### Data: net spin moment per atom, density of states near the Fermi level, degree of spin polarisation near the Fermi level and Fermi velocity of crystals that contain platinum

Calculated net spin moment per atom, density of states near the Fermi level, degree of spin polarisation near the Fermi level and Fermi velocity of 9 crystals that contain platinum are given below. Method: PBE. Program: GPAW.

```
crystal	structure	net moment per atom (μB)	DOS within 0.2 eV of the Fermi level (states/eV per atom)	degree of spin polarisation (%)	mean Fermi velocity (×10⁵ m/s)
MnPtSb	half-Heusler	1.3	0.3	67.98	7.12
MnFePt2	P4/mmm	1.9	0.7	34.47	4.44
FeCoPt2	I-4m2	1.4	0.9	55.60	2.84
AlCoAgPt	P4mm	0.3	0.9	55.67	2.68
CoNiPt	Imm2	0.9	1.0	62.65	3.20
CoAuPtSn	F-43m	0.4	1.0	60.12	3.40
Co2PtRh	Cmmm	1.2	1.3	47.15	3.06
Ni2PdPt	P4mm	0.5	1.4	58.33	2.73
Ni2PdPt	P2/m	0.5	1.5	71.53	2.57
```

- The highest density of states near the Fermi level belongs to Ni2PdPt (P2/m), at 1.5 states/eV per atom. The lowest belongs to MnPtSb, at 0.3 states/eV per atom.
- Fermi velocity and density of states near the Fermi level tend to move in opposite directions: where Fermi velocity is higher, density of states near the Fermi level is mostly lower.
- One exception: Co2PtRh, with Fermi velocity 3.06 ×10⁵ m/s, has a density of states near the Fermi level of 1.3 states/eV per atom, while AlCoAgPt, with Fermi velocity 2.68 ×10⁵ m/s, has 0.9 states/eV per atom. So Co2PtRh has the higher Fermi velocity but its density of states near the Fermi level is higher.
- Similar Fermi velocity, different density of states near the Fermi level: AlCoAgPt (2.68 ×10⁵ m/s, 0.9 states/eV per atom) and Ni2PdPt (P4mm) (2.73 ×10⁵ m/s, 1.4 states/eV per atom).
- Mean density of states near the Fermi level: 1.3 states/eV per atom for the 3 crystals that contain nickel, 0.8 states/eV per atom for the rest.